**Computed mean nearest-neighbour distance and effective electron mass for a set of single layers that contain sulfur**

Calculated values of the mean nearest-neighbour distance and effective electron mass are presented for 10 single layers that contain sulfur. The calculations were carried out with VASP at the PBEsol level.

```
crystal	mean nearest-neighbour distance (Å)	electron mass (mₑ)
Pb4TeSeS2	2.77	0.164
In8Te2Se5S	2.64	0.175
In8Te4Se3S	2.70	0.181
In4TeSe2S	2.62	0.189
Sb2SeS2	2.55	0.190
ZrTiSeS3O2	2.06	0.524
In2Sb2Te2SeS3	2.62	0.554
MoTeS	2.51	0.645
NbS2Cl2	2.31	1.139
Mo4Te4Se3S	2.54	2.347
```

The effective electron mass and the mean nearest-neighbour distance broadly move in opposite directions: where the former is larger, the latter is usually smaller. Mo4Te4Se3S and ZrTiSeS3O2 run counter to this tendency. The effective electron mass of Mo4Te4Se3S (2.347 mₑ) exceeds that of ZrTiSeS3O2 (0.524 mₑ), whereas the mean nearest-neighbour distance of Mo4Te4Se3S (2.54 Å) is larger than that of ZrTiSeS3O2 (2.06 Å). The mean nearest-neighbour distance is largest for Pb4TeSeS2, at 2.77 Å, and smallest for ZrTiSeS3O2, at 2.06 Å.